Using PET-OMat-S in UPET 0.3.1, I worked out the density and volume per atom for 18 crystals that contain oxygen, and these calculated values make up the table below. The column for mean atomic mass follows from the formula alone and did not need any calculation.

| crystal | density (g/cm³) | mean atomic mass (u) | volume per atom (Å³) |
|---|---|---|---|
| CdNi3O4 (Pm-3m) | 6.830 | 44.06 | 10.7 |
| HfSn3O8 (Cm) | 6.272 | 55.22 | 14.6 |
| CrW2TeO12 (Imm2) | 5.508 | 46.20 | 13.9 |
| IrWO5 (Amm2) | 7.945 | 65.15 | 13.6 |
| Sc2AsPO8 (I-4m2) | 3.924 | 26.98 | 11.4 |
| Li2NiO2 (Immm) | 3.556 | 20.91 | 9.8 |
| Na4WMoO8 (F-43m) | 4.205 | 35.70 | 14.1 |
| AlIn3Cu4O8 (P2/m) | 5.937 | 47.10 | 13.2 |
| VPb2SbO6 (Pmm2) | 8.410 | 68.31 | 13.5 |
| GaCuO2 (Pna2_1) | 5.576 | 41.32 | 12.3 |
| LaCrAsO (P4/nmm) | 6.340 | 70.46 | 18.5 |
| LaNiO3 (cubic perovskite) | 7.091 | 49.12 | 11.5 |
| Ti2SiGeO8 (Imm2) | 4.585 | 27.04 | 9.8 |
| W2TeO9 (Imma) | 5.756 | 53.27 | 15.4 |
| Sr2CaWO6 (Fm-3m) | 5.607 | 49.52 | 14.7 |
| ScTa2GaO8 (Imm2) | 7.146 | 50.38 | 11.7 |
| MnNiO3 (R-3) | 5.421 | 32.33 | 9.9 |
| HfO2 (Pbca) | 8.829 | 70.16 | 13.2 |

With nearly equal volume per atom, 11.4 Å³ for Sc2AsPO8 and 11.5 Å³ for LaNiO3, the two crystals still have a clearly different mean atomic mass, 26.98 u and 49.12 u. The data suggest that the mean atomic mass tends to increase with the volume per atom, even if not every crystal follows this. Na4WMoO8 goes against this. Its volume per atom is larger than that of ScTa2GaO8 (14.1 Å³ against 11.7 Å³), yet its mean atomic mass is lower (35.70 u against 50.38 u). Averaged over the 4 crystals that contain nickel, the volume per atom is 10.5 Å³, compared with 13.6 Å³ for the rest.